The values of density of states near the Fermi level, mean nearest-neighbour distance and Fermi velocity in the table come from PBEsol calculations in VASP 6.6.1 on 6 crystals that contain phosphorus. Unlike the other columns, the mean atomic mass depends only on the formula.

| crystal | structure | mean atomic mass (u) | DOS within 0.2 eV of the Fermi level (states/eV per atom) | mean nearest-neighbour distance (Å) | mean Fermi velocity (×10⁵ m/s) |
|---|---|---|---|---|---|
| CuPO2 | P4mm | 31.63 | 0.3 | 1.957 | 6.2 |
| VNiP | half-Heusler | 46.87 | 0.9 | 2.329 | 1.8 |
| GaSbP2 | P-4m2 | 63.36 | 0.5 | 2.445 | 5.5 |
| CdSnAsP | R3m | 84.25 | 0.2 | 2.530 | 3.8 |
| WP | I4_1md | 107.41 | 0.5 | 2.447 | 4.8 |
| GaBiSbP | Pmm2 | 107.86 | 0.4 | 2.611 | 5.3 |

The mean nearest-neighbour distance reaches its maximum for GaBiSbP (2.611 Å) and its minimum for CuPO2 (1.957 Å). Crystals with a larger mean nearest-neighbour distance mostly have a higher mean atomic mass as well.

One exception involves CdSnAsP and WP. The mean nearest-neighbour distance of CdSnAsP is larger (2.530 Å against 2.447 Å), but its mean atomic mass is lower (84.25 u against 107.41 u). GaSbP2 and WP have nearly the same mean nearest-neighbour distance (2.445 Å and 2.447 Å) but clearly different values of the mean atomic mass (63.36 u and 107.41 u).